This table covers 11 point defects in crystals that contain aluminium. Their distance to the site's neighbours and change in volume per atom come from HSE06 calculations run in the unnamed code.

| crystal | crystal structure | defect | mean distance to neighbours (Å) | change in volume (%) |
|---|---|---|---|---|
| Al | fcc | 3.7% Ta | 2.805 | 0.1 |
| Al2Ru | I4/mmm | Ge-doped, cell of 48 atoms | 2.796 | 0.0 |
| TaNb3Al12 | P2/m | Ni-doped, cell of 32 atoms | 2.793 | -0.2 |
| AlRu | CsCl type | Cd-doped, cell of 32 atoms | 2.739 | 1.6 |
| Al2Cu | I4/mcm | 25% Cd | 2.722 | 8.1 |
| AlNi | CsCl type | Mg-doped, cell of 32 atoms | 2.627 | 2.6 |
| Al2Pd | antifluorite | 12.5% Pt | 2.549 | 0.0 |
| AlB2 | P6/mmm | Sn-doped, cell of 24 atoms | 2.524 | 6.1 |
| Al3AsN2 | I-4m2 | 20% Se, −0.75% biaxial strain in the (001) plane | 2.393 | 1.0 |
| AlP | zinc blende | Ni-doped, cell of 54 atoms | 2.303 | -0.4 |
| Zr2Al4C5 | R-3m | B-doped, cell of 33 atoms | 2.079 | 1.4 |

Sorting by the change in volume per atom leaves the distance to the site's neighbours without a clear pattern. Of all entries, Al with 3.7% Ta reaches the largest distance to the site's neighbours (2.805 Å) and B-doped Zr2Al4C5 the smallest (2.079 Å).